The table lists maximum gap near the Fermi level and maximum atomic spin moment for 10 point defects in crystals that contain aluminium. All values were calculated with PBE+D3 in SIESTA. The structures were not relaxed with the method used here. They were relaxed with PBE first.

| crystal | crystal structure | defect | max. gap near the Fermi level (eV) | max. spin moment of an atom (μB) |
|---|---|---|---|---|
| Al2O3 | C2/m | Al vacancy (6-fold site), cell of 29 atoms | 4.5 | 0.54 |
| AlGaO3 | R32 | Ga vacancy, cell of 39 atoms | 3.3 | 0.46 |
| Al3InO6 | R3 | Al vacancy (site 2 of 3), cell of 39 atoms | 3.0 | 0.37 |
| Mg2AlGa3O8 | Cm | Ga vacancy (4-fold site), cell of 27 atoms | 2.5 | 0.55 |
| Al2GaInO6 | R3 | Cd-doped, cell of 40 atoms | 2.3 | 0.13 |
| Al3GaO6 | R-3 | Pb-doped, cell of 40 atoms | 2.0 | 0.24 |
| ZnAl6SnN8 | Pm | O-doped, cell of 32 atoms | 1.1 | 0.29 |
| AlGa2N3 | P3m1 | Ga interstitial, cell of 37 atoms | 1.0 | 0.28 |
| AlGa4InN6 | P3m1 | Ga interstitial, cell of 37 atoms | 0.8 | 0.27 |
| AlInP2 | R3m | Pb-doped, cell of 28 atoms | 0.7 | 0.20 |

The Ga vacancy in Mg2AlGa3O8 has the largest maximum atomic spin moment in the table, 0.55 μB. Cd-doped Al2GaInO6 has the smallest maximum atomic spin moment, 0.13 μB. Most pairs of crystals follow one pattern. The one with the larger maximum gap near the Fermi level also has the larger maximum atomic spin moment. One exception is Cd-doped Al2GaInO6 against the Ga interstitial in AlGa2N3. Cd-doped Al2GaInO6 has the larger maximum gap near the Fermi level (2.3 eV against 1.0 eV), but its maximum atomic spin moment is smaller: 0.13 μB against 0.28 μB. The 4 crystals that contain indium have a mean maximum atomic spin moment of 0.24 μB. The rest average 0.39 μB.